For 7 crystals that contain tellurium, the minimum optical phonon frequency and mean nearest-neighbour distance listed here come from calculations with WC, carried out in GPAW 26.7.0.

| crystal | structure | min. optical phonon at Γ (cm⁻¹) | mean nearest-neighbour distance (Å) |
|---|---|---|---|
| ZnTe | wurtzite | 39.29 | 2.62 |
| K2Te | antifluorite | 103.78 | 3.51 |
| Ge3Te2Se | I4/mmm | -93.96 | 2.84 |
| Cd2TeSe | P-4m2 | 36.19 | 2.69 |
| HgZnTe2 | P3m1 | 25.41 | 2.68 |
| ZnTe | P6_422 | 43.79 | 2.66 |
| PdTe | NiAs type | 76.71 | 2.78 |

Of all the crystals listed, K2Te has the largest mean nearest-neighbour distance, namely 3.51 Å, and ZnTe (wurtzite) the smallest, namely 2.62 Å. Comparing the minimum optical phonon frequency with the mean nearest-neighbour distance reveals no obvious pattern among these crystals. The table lists phonon frequencies, and where one of them is negative, it represents an imaginary frequency. That is a sign that this form of the structure is not stable.